### Computed maximum zone-centre phonon frequency without LO shift and birefringence across a set of crystals of two elements

Using Quantum ESPRESSO, the maximum zone-centre phonon frequency without LO shift and birefringence of the 12 crystals of two elements collected in this table were computed with PBEsol.

```json
[
  {"crystal": "CaF2 (fluorite)", "max. phonon at Γ, no LO shift (cm⁻¹)": 319.5, "birefringence, extraordinary less ordinary index": 0.000},
  {"crystal": "CaC2 (I4/mmm)", "max. phonon at Γ, no LO shift (cm⁻¹)": 1876.1, "birefringence, extraordinary less ordinary index": 0.278},
  {"crystal": "ZrO2 (I4_1/amd)", "max. phonon at Γ, no LO shift (cm⁻¹)": 613.5, "birefringence, extraordinary less ordinary index": -0.048},
  {"crystal": "AlP (zinc blende)", "max. phonon at Γ, no LO shift (cm⁻¹)": 435.0, "birefringence, extraordinary less ordinary index": 0.000},
  {"crystal": "TiO2 (P3_221)", "max. phonon at Γ, no LO shift (cm⁻¹)": 973.7, "birefringence, extraordinary less ordinary index": 0.035},
  {"crystal": "KN3 (R-3m)", "max. phonon at Γ, no LO shift (cm⁻¹)": 2170.7, "birefringence, extraordinary less ordinary index": 0.386},
  {"crystal": "BeF2 (fluorite)", "max. phonon at Γ, no LO shift (cm⁻¹)": 473.5, "birefringence, extraordinary less ordinary index": 0.000},
  {"crystal": "LiF (rock salt)", "max. phonon at Γ, no LO shift (cm⁻¹)": 305.9, "birefringence, extraordinary less ordinary index": 0.000},
  {"crystal": "CdF2 (P6_222)", "max. phonon at Γ, no LO shift (cm⁻¹)": 541.8, "birefringence, extraordinary less ordinary index": 0.008},
  {"crystal": "MgSe (rock salt)", "max. phonon at Γ, no LO shift (cm⁻¹)": 190.0, "birefringence, extraordinary less ordinary index": 0.000},
  {"crystal": "SiC (wurtzite)", "max. phonon at Γ, no LO shift (cm⁻¹)": 828.3, "birefringence, extraordinary less ordinary index": 0.071},
  {"crystal": "Hf3N4 (Fd-3m)", "max. phonon at Γ, no LO shift (cm⁻¹)": 806.6, "birefringence, extraordinary less ordinary index": 0.000}
]
```

Moving to entries with a higher birefringence, one usually finds that the maximum zone-centre phonon frequency without LO shift is higher as well. An exception is CaF2: its birefringence (0.000) is higher than that of ZrO2 (-0.048), yet its maximum zone-centre phonon frequency without LO shift, 319.5 cm⁻¹, is lower than that of ZrO2 (613.5 cm⁻¹). Likewise, CdF2 shows the higher birefringence when compared with Hf3N4 (0.008 and 0.000, respectively), but its maximum zone-centre phonon frequency without LO shift is lower (541.8 cm⁻¹ against 806.6 cm⁻¹). Of all entries, MgSe has the lowest maximum zone-centre phonon frequency without LO shift at 190.0 cm⁻¹, whereas KN3 reaches 2170.7 cm⁻¹, the highest maximum zone-centre phonon frequency without LO shift listed.